## Formation energy, band gap and lattice parameter c for a set of crystals of space group C2/c

The formation energy, band gap and lattice parameter c given here for 6 crystals of space group C2/c were calculated, with revPBE as the method and SIESTA 5.4.2 as the code.

```
crystal,formation energy (eV/atom),band gap (eV),c (Å)
PtRu2,0.0291,0.0,5.22
RhRu2,0.0035,0.0,5.13
Cu2PbO2,-0.6024,0.7,6.23
CrSeO4,-0.6745,0.2,7.80
CaAg2O2,-1.2041,1.3,6.47
NaBiO2,-1.2660,1.1,6.12
```

As a rule, the formation energy tends to be lower where the band gap is larger. An example that does not fit is Cu2PbO2, whose band gap (0.7 eV) is larger than that of CrSeO4 (0.2 eV), although its formation energy (-0.6024 eV/atom) is higher than that of CrSeO4 (-0.6745 eV/atom).